# Table of lattice parameter a and minimum direct gap for crystals of space group P6_3/m

The table lists lattice parameter a and minimum direct gap for 6 crystals of space group P6_3/m. I calculated every value with PBE+D3, running CP2K.

```
crystal   a (Å)  minimum direct gap (eV)
Si3As2O9   6.82                    4.920
La2Si3O9   6.84                    4.748
Si3N4      7.64                    4.401
Si3Sb2O9   6.90                    4.013
Si3Bi2O9   6.86                    3.230
Ge3N4      8.13                    1.886
```

Broadly speaking, a crystal with a larger lattice parameter a has a smaller minimum direct gap, but the pattern is not strict. Si3N4 and Si3Bi2O9 go the other way. The lattice parameter a is 7.64 Å for Si3N4 and 6.86 Å for Si3Bi2O9, so larger for Si3N4, but the minimum direct gap of Si3N4 is larger, 4.401 eV against 3.230 eV.